PBEsol calculations in FLEUR gave the band gaps listed here for 10 crystals that contain phosphorus. The mean atomic mass follows directly from the formula.

```
crystal    structure  band gap (eV)  mean atomic mass (u)
AlGaB2P4       P-42m           0.61                    30
NaSrP          P-62m           1.26                    47
AlGa3P4        P-4m2           1.46                    45
NbP             Cmcm           0.00                    62
Mg6AsP3         R-3m           0.47                    31
RbSn2PCl6     P4/mmm           0.00                    57
In2SbP         P-4m2           0.00                    96
Nb4BP2C        P-3m1           0.00                    57
Cu3BiP          Pmm2           0.00                    86
GaBP2            R3m           0.30                    36
```

The 3 crystals that contain gallium have a mean band gap of 0.79 eV, the others one of 0.25 eV. The band gap mostly falls as the mean atomic mass rises: a higher mean atomic mass tends to come with a smaller band gap. NaSrP goes against this: its mean atomic mass is higher than that of Mg6AsP3 (47 u against 31 u), yet its band gap is larger (1.26 eV against 0.47 eV). Band gaps from PBEsol are usually smaller than measured ones.